# Survey of silicon vacancies in crystals that contain carbon: gap between filled and empty levels, defect formation energy, maximum shift of a host atom and outward shift of the neighbours

This table gives calculated gap between filled and empty levels, defect formation energy, maximum shift of a host atom and outward shift of the neighbours for 11 silicon vacancies in crystals that contain carbon. The method is PBE, and the program is VASP.

```
crystal     crystal structure                                                               defect  gap between filled and empty levels (eV)  defect formation energy (eV)  max. shift of a host atom (Å)  mean outward shift of neighbours (Å)
SiC                    P6_3mc                           Si vacancy (site 1 of 2), cell of 31 atoms                                     0.000                         6.315                            0.3                                  0.23
HfSiC2                    R3m                                         Si vacancy, cell of 27 atoms                                     0.000                         6.451                            0.5                                  0.45
SiC7                    P-42m  Si vacancy, −1% biaxial strain in the (001) plane, cell of 31 atoms                                     0.000                         7.354                            0.1                                 −0.04
SiSnC2                   P3m1                           Si vacancy (site 1 of 2), cell of 31 atoms                                     0.000                         6.425                            0.4                                  0.29
Si6GeC5                  P31m                           Si vacancy (site 3 of 3), cell of 35 atoms                                     0.043                         2.666                            1.8                                  0.06
HfTi2Si3C6               P31m                                         Si vacancy, cell of 35 atoms                                     0.090                         6.723                            0.4                                  0.31
Si2CN4                   Aea2                                         Si vacancy, cell of 27 atoms                                     0.108                        11.446                            1.1                                  0.22
Si7SnC8                    Pm                           Si vacancy (site 1 of 7), cell of 31 atoms                                     0.153                         6.927                            0.3                                  0.23
TiSiC2                   P3m1                                         Si vacancy, cell of 35 atoms                                     0.155                         6.988                            0.4                                  0.29
Si2SnC3                  P3m1                           Si vacancy (site 2 of 2), cell of 23 atoms                                     0.314                         6.248                            0.4                                  0.32
TiSi5C6                  P3m1                           Si vacancy (site 1 of 5), cell of 47 atoms                                     0.659                         6.700                            0.4                                  0.29
```

For the gap between filled and empty levels, the mean is 0.301 eV over the 3 crystals that contain titanium and 0.077 eV over all others. No clear connection between the outward shift of the neighbours and the gap between filled and empty levels appears among these crystals. The defects are neutral, and their energies refer to atoms exchanged with the pure elements.